## Calculated entropy at 298 K and maximum zone-centre phonon frequency without LO shift of crystals that contain selenium

The entropy at 298 K and maximum zone-centre phonon frequency without LO shift shown here for 15 crystals that contain selenium come from PET-OMAD-S calculations run in UPET.

```
crystal,structure,entropy at 298 K (J/(K·mol of atoms)),"max. phonon at Γ, no LO shift (cm⁻¹)"
Al2Se3,R-3c,30.1,362.0
Zn2BeSe3,I-4m2,31.6,504.8
NaNbSe2,P6_3/mmc,31.7,303.6
RhSe2,Pa-3,33.7,220.2
Zn4Se3S,P-4m2,34.6,294.6
MgTiSe3,R-3,35.8,299.9
ZnSe,wurtzite,36.4,213.0
HfSe2,P2_1/c,38.2,235.8
Zn2TeSe,P-4m2,39.0,195.1
Cu3AsSe4,P-43m,39.0,212.2
In2Se3,R-3c,41.6,208.0
TlCuSe2,I-42d,43.2,200.8
InAgSe2,R-3m,45.4,158.0
Ba5Se4S,Immm,45.8,188.2
SnPb2SeS2,P-3m1,47.3,201.4
```

On the whole, a higher maximum zone-centre phonon frequency without LO shift goes along with a lower entropy at 298 K in this table. MgTiSe3 doesn't follow this tendency: its maximum zone-centre phonon frequency without LO shift is higher than that of RhSe2 (299.9 cm⁻¹ against 220.2 cm⁻¹), yet its entropy at 298 K is higher (35.8 J/(K·mol of atoms) against 33.7 J/(K·mol of atoms)). The 3 crystals that contain sulfur have a mean entropy at 298 K of 42.6 J/(K·mol of atoms), the others one of 37.1 J/(K·mol of atoms). At 47.3 J/(K·mol of atoms), the entropy at 298 K of SnPb2SeS2 is the highest entropy at 298 K here. The lowest entropy at 298 K is that of Al2Se3, at 30.1 J/(K·mol of atoms).